**Notes on crystals of space group I4mm: elastic constant C13 and Grüneisen parameter**

Calculations with PBEsol in VASP 6.6.1 give the elastic constant C13 and Grüneisen parameter of 8 crystals of space group I4mm. The table collects the results.

\begin{tabular}{lrr}
\hline
crystal & C13 (GPa) & Grüneisen parameter at 300 K \\
\hline
CaIrSi3 & 97.42 & 1.504 \\
HfTaNbC3 & 116.42 & 1.977 \\
Hf2NbC2N & 113.89 & 1.828 \\
LaIrSi3 & 92.77 & 1.514 \\
ZrIrSi3 & 121.48 & 2.775 \\
Ti2NbCN2 & 117.54 & 1.745 \\
TiTaNbC3 & 120.07 & 1.764 \\
VSiGe & 85.66 & 1.716 \\
\hline
\end{tabular}

A trend is visible. Crystals with a higher elastic constant C13 mostly show a larger Grüneisen parameter. Compare CaIrSi3 and VSiGe. The elastic constant C13 of CaIrSi3 is higher, at 97.42 GPa against 85.66 GPa. Yet its Grüneisen parameter is smaller: 1.504 against 1.716. Another exception appears when Ti2NbCN2 is compared with Hf2NbC2N. Ti2NbCN2 has a higher elastic constant C13 (117.54 GPa against 113.89 GPa). Its Grüneisen parameter is still smaller (1.745 against 1.828). Calculations of this kind do not show whether all of these crystals can be made. Some of them exist only on paper.